**Calculated gap between filled and empty levels and defect formation energy for point defects in crystals that contain gallium**

The table below lists the gap between filled and empty levels and defect formation energy of 10 point defects in crystals that contain gallium, all calculated with PBE+D3(BJ) in GPAW 26.7.0.

```
crystal      crystal structure                                                                         defect  gap between filled and empty levels (eV)  defect formation energy (eV)
GaInS2                  P6_3mc  Ga-on-In antisite, +1.5% biaxial strain in the (0001) plane, cell of 32 atoms                                       0.7                        -0.269
GaIn3TeSe3                P3m1                                     Se vacancy (site 1 of 3), cell of 31 atoms                                       0.3                         2.372
Ga2TeSe                   P3m1                                     Ga vacancy (site 4 of 8), cell of 47 atoms                                       0.0                         1.570
GaTeCl                    Pnnm                                               H interstitial, cell of 25 atoms                                       0.0                         1.758
Ga4TeSe3                  P3m1                                     Se vacancy (site 3 of 3), cell of 31 atoms                                       0.2                         3.079
Ga3InSe2S2                P3m1                                    Se vacancy (next to 3 In), cell of 31 atoms                                       0.7                         1.495
Ga7InSe7S                 P3m1                                     Se vacancy (site 4 of 7), cell of 47 atoms                                       0.4                         2.874
Ga3InTe2Se2               P3m1                                            Ga-on-In antisite, cell of 32 atoms                                       0.2                        -0.247
GaS                   P6_3/mmc                                              Li interstitial, cell of 33 atoms                                       0.0                        -0.462
Ga8Se7S                   P3m1                                     Se vacancy (site 4 of 7), cell of 47 atoms                                       0.4                         2.767
```

There is no clear trend linking the gap between filled and empty levels to the defect formation energy in this set. In this set, the Li interstitial in GaS has the lowest defect formation energy, at -0.462 eV, and the Se vacancy in Ga4TeSe3 the highest defect formation energy, at 3.079 eV. The mean defect formation energy is 1.987 eV for the 7 crystals that contain selenium and 0.342 eV for all the others.

All defects are taken as neutral, with energies referred to the pure elements for any atoms added or removed.